## Distance to the site's neighbours and change in volume per atom for phosphorus-doped crystals that contain tellurium

For each of 12 phosphorus-doped crystals that contain tellurium, the file records the distance to the site's neighbours and change in volume per atom as calculated with rev-vdW-DF2 using VASP 6.6.1.

```
crystal     crystal structure                     defect  mean distance to neighbours (Å)  change in volume (%)
GaTe                    P-6m2  P-doped, cell of 32 atoms                           2.3828                 −3.22
TiPtTe2Se2                 Pm  P-doped, cell of 24 atoms                           2.4545                 −3.00
Ge2Sb2Te5               P-3m1  P-doped, cell of 36 atoms                           2.7273                 −2.68
WMoTe2S2                P-6m2  P-doped, cell of 24 atoms                           2.4400                 −2.29
Mo2Te3Se                 Pmm2  P-doped, cell of 24 atoms                           2.3916                 −2.19
WMoTe4                  P-6m2  P-doped, cell of 24 atoms                           2.4171                 −1.89
NbWTe4                  P-6m2  P-doped, cell of 24 atoms                           2.4227                 −1.62
MoTeS                   P-6m2  P-doped, cell of 24 atoms                           2.4659                 −1.09
WMo3Te6Se2              P-6m2  P-doped, cell of 36 atoms                           2.4318                 −1.03
W4TeSe7                  P3m1  P-doped, cell of 36 atoms                           2.4276                 −0.83
WMoTe2Se2                P3m1  P-doped, cell of 36 atoms                           2.4139                 −0.79
HfPtTe2S2                  Pm  P-doped, cell of 24 atoms                           2.4952                 −0.14
```

Across the set, distance to the site's neighbours ranges from 2.3828 Å for P-doped GaTe to 2.7273 Å for P-doped Ge2Sb2Te5. There is no discernible trend connecting change in volume per atom with distance to the site's neighbours in this set.